## Table of density, formation energy and density of states near the Fermi level for crystals that contain tungsten

In the unnamed code, we ran PBEsol calculations on 11 crystals that contain tungsten. The table holds the resulting density, formation energy and density of states near the Fermi level. Unlike the other columns, the mean atomic mass comes straight from the formula and not from the calculations.

| crystal | mean atomic mass (u) | density (g/cm³) | formation energy (eV/atom) | DOS within 0.2 eV of the Fermi level (states/eV per atom) |
|---|---|---|---|---|
| W3Mo5 (Im-3m) | 129 | 13.8 | -0.0058 | 0.6 |
| ReW7 (C2/m) | 184 | 19.7 | 0.0233 | 0.6 |
| VW2 (I4/mmm) | 140 | 15.8 | -0.0992 | 0.4 |
| TiWSiGe (Pmm2) | 83 | 9.3 | -0.2812 | 0.4 |
| TaWO4 (Cmmm) | 71 | 10.5 | -2.2701 | 0.4 |
| RhIrW6 (Pm-3) | 175 | 19.0 | 0.0113 | 1.0 |
| WMo2 (Cmcm) | 125 | 13.5 | -0.0090 | 0.6 |
| TaW2Si3Ge3 (Cm) | 95 | 10.9 | -0.2779 | 0.3 |
| VW (Fd-3m) | 117 | 13.6 | -0.0854 | 0.9 |
| HfRuWC (P-6m2) | 119 | 14.6 | -0.2905 | 0.5 |
| Ta2CrWN2 (P4mm) | 104 | 15.0 | -0.8779 | 0.3 |

The highest formation energy in the table belongs to ReW7 and the lowest formation energy to TaWO4. If you compare the mean atomic mass and the formation energy column, you will see that a higher mean atomic mass mostly goes with a higher formation energy.

One exception is VW2, whose mean atomic mass of 140 u is higher than the 125 u of WMo2, whilst its formation energy, -0.0992 eV/atom, is lower than -0.0090 eV/atom. Comparing HfRuWC with TaW2Si3Ge3 gives another case of this kind. Of the two, HfRuWC has the higher mean atomic mass (119 u, compared with 95 u), yet its formation energy (-0.2905 eV/atom) is lower than that of TaW2Si3Ge3 (-0.2779 eV/atom). On average, the formation energy is -1.1420 eV/atom for the 3 crystals that contain tantalum. For the remaining crystals it is -0.0921 eV/atom.